### Calculated formation energy and volume per atom of crystals that contain hafnium

For 9 crystals that contain hafnium, we calculated the formation energy and volume per atom with SevenNet-0, using SevenNet, and gathered the results in the table.

```
crystal      structure  formation energy (eV/atom)  volume per atom (Å³)
HfSi2SnS8         Pmmm                       -0.48                  21.0
Hf3Pt2Si3         Cmcm                       -1.00                  16.9
ZrHf3N4          P-6m2                       -1.74                  11.8
ZrHf2SiC4         P3m1                       -0.24                  14.4
HfTiN2            C2/m                       -1.81                  10.7
HfSnO4         P-42_1m                       -2.61                  12.7
ScZr3HfAlN2       P3m1                       -1.03                  17.7
Hf2NbN3           Immm                       -1.54                  11.6
CaHfAl2O6         Pmma                       -3.14                  10.1
```

Look down the table and a trend appears: crystals whose formation energy is higher usually have a volume per atom that is larger. The trend does not hold for ZrHf2SiC4 and ScZr3HfAlN2. With -0.24 eV/atom against -1.03 eV/atom, ZrHf2SiC4 is the one whose formation energy is higher, but its volume per atom is smaller (14.4 Å³ against 17.7 Å³). ZrHf2SiC4 has the highest formation energy in the table, at -0.24 eV/atom, and CaHfAl2O6 the lowest, at -3.14 eV/atom. One caution applies here. Whether every one of these crystals can be made is not something such calculations reveal, and some are known only on paper.